### Exercise: Debye temperatures across crystals of space group Pmmm

The table below lists the calculated Debye temperatures of 10 crystals of space group Pmmm, obtained with EAM in LAMMPS. Unlike the other columns, the mean atomic mass comes from the chemical formula, not from the calculations.

| crystal | elastic Debye temperature (K) | mean atomic mass (u) |
|---|---|---|
| TaW2Mo | 356.7 | 161.15 |
| Ta3Mo5 | 364.2 | 127.82 |
| TiTaMo2 | 371.6 | 105.18 |
| Ni2PdPt | 291.3 | 104.72 |
| FeNiPdPt | 282.7 | 104.01 |
| Fe3Ni5Pt4 | 284.8 | 103.44 |
| FeCo2Pt | 282.6 | 92.20 |
| FeNi2Pt | 307.0 | 92.08 |
| Fe3Ni7PdPt | 334.1 | 73.32 |
| Fe2Ni5Pd | 371.9 | 63.95 |

Of all entries, Fe2Ni5Pd shows the highest Debye temperature (371.9 K), while FeCo2Pt shows the lowest (282.6 K). Plotted against each other, Debye temperature and mean atomic mass would show no clear trend in this table. Among the crystals, 6 contain platinum. Their mean Debye temperature is 297.1 K, while that of the others is 366.1 K.